# Worked example: elastic constant C11 and elastic constant C33 of crystals of two elements

Consider the following 13 crystals of two elements. Their elastic constant C11 and elastic constant C33 were calculated using the unnamed plane-wave code at the r2SCAN+rVV10 level, and the results are given in the table.

| crystal | C11 (GPa) | C33 (GPa) |
|---|---|---|
| Al2O3 (R-3) | 496.08 | 371.66 |
| Sc2O3 (R-3c) | 338.40 | 265.95 |
| Al2S3 (R-3c) | 196.30 | 200.55 |
| SrO2 (I4/mmm) | 182.85 | 152.67 |
| TaSe2 (CdI2 type) | 145.75 | 44.33 |
| ZrS2 (CdI2 type) | 142.90 | 36.98 |
| In2S3 (R-3c) | 135.80 | 123.04 |
| Ge3Sn (P-4m2) | 124.71 | 106.30 |
| ZrSe2 (CdI2 type) | 118.51 | 37.92 |
| CoCl2 (R-3m) | 82.49 | 29.61 |
| CdI2 (R-3m) | 45.57 | 22.54 |
| PbCl2 (P3m1) | 39.60 | 15.36 |
| PbI2 (P3m1) | 26.27 | 19.12 |

Of all the crystals listed, Al2O3 has the highest elastic constant C11 (496.08 GPa) and PbI2 the lowest (26.27 GPa). As a general tendency, where the elastic constant C11 is higher, the elastic constant C33 is higher too. Compare TaSe2 with In2S3. The elastic constant C11 of TaSe2 is higher (145.75 GPa against 135.80 GPa), while its elastic constant C33 is lower (44.33 GPa against 123.04 GPa). Averaged over the 3 crystals that contain oxygen, the elastic constant C11 comes to 339.11 GPa, compared with 105.79 GPa for the rest.